# Crystals of space group P-3m1: elastic constant C12 and basal-plane lattice thermal conductivity at 300 K

The table lists elastic constant C12 and basal-plane lattice thermal conductivity at 300 K for 9 crystals of space group P-3m1. All values were obtained from PET-OMat-S calculations in UPET.

\begin{tabular}{lrr}
\hline
crystal & C12 (GPa) & basal-plane lattice thermal conductivity at 300 K (W/(m K)) \\
\hline
NaIrS2 & 55.17 & 20 \\
Sc2AlN3 & 119.62 & 17 \\
AlIn2N3 & 125.84 & 5 \\
BaCd2P2 & 28.30 & 4 \\
NaLi2LaSb2 & 16.63 & 3 \\
NaLi2LaP2 & 26.06 & 3 \\
BaCaLi2Bi2 & 11.97 & 2 \\
BaCaLi2Sb2 & 14.39 & 2 \\
Mg3Sb2 & 38.18 & 1 \\
\hline
\end{tabular}

Where the basal-plane lattice thermal conductivity at 300 K is higher, the elastic constant C12 is usually higher too. Compared with Mg3Sb2, NaLi2LaSb2 has a higher basal-plane lattice thermal conductivity at 300 K (3 W/(m K) versus 1 W/(m K)) and yet a lower elastic constant C12 (16.63 GPa versus 38.18 GPa).